Using PBEsol in Quantum ESPRESSO 7.5, we calculated the maximum atomic spin moment, defect formation energy and maximum gap near the Fermi level of 10 point defects in crystals that contain germanium, which the table below summarizes.

| crystal | crystal structure | defect | max. spin moment of an atom (μB) | defect formation energy (eV) | max. gap near the Fermi level (eV) |
|---|---|---|---|---|---|
| MgGa2GeN4 | Pmm2 | Mg-on-Ge antisite, cell of 32 atoms | 0.002 | 1.824 | 1.776 |
| Ge3N4 | P31c | N interstitial, cell of 29 atoms | 0.212 | 3.928 | 0.677 |
| Zn2GeSnO6 | R3 | Zn-on-Ge antisite, cell of 40 atoms | 0.152 | 4.294 | 1.457 |
| Si2GeN4 | Cc | N vacancy (site 4 of 4), cell of 27 atoms | 0.087 | 5.275 | 1.219 |
| Ba2ZnGe2O7 | P-42_1m | Ba vacancy, cell of 23 atoms | 0.178 | 9.957 | 3.275 |
| Si3Ge3N8 | C2 | Si vacancy (site 1 of 2), cell of 27 atoms | 0.469 | 10.785 | 2.147 |
| SiGe3O8 | P2 | Ge vacancy (site 2 of 3), cell of 23 atoms | 0.431 | 10.860 | 2.477 |
| Si3GeO8 | P-4 | Si vacancy (site 1 of 2), cell of 23 atoms | 0.739 | 15.657 | 2.728 |
| NaTaGeO5 | C2/c | Ta vacancy, cell of 31 atoms | 0.935 | 18.924 | 2.337 |
| LiTaGeO5 | C2/c | Ta vacancy, cell of 31 atoms | 0.724 | 19.520 | 2.762 |

The maximum atomic spin moment mostly increases together with the defect formation energy. The trend does not hold for the N vacancy in Si2GeN4 and the N interstitial in Ge3N4. Although the defect formation energy of the N vacancy in Si2GeN4 is higher (5.275 eV compared with 3.928 eV), its maximum atomic spin moment is smaller, at 0.087 μB against 0.212 μB.

The defects carry no charge, and their energies assume exchange of atoms with the pure elements.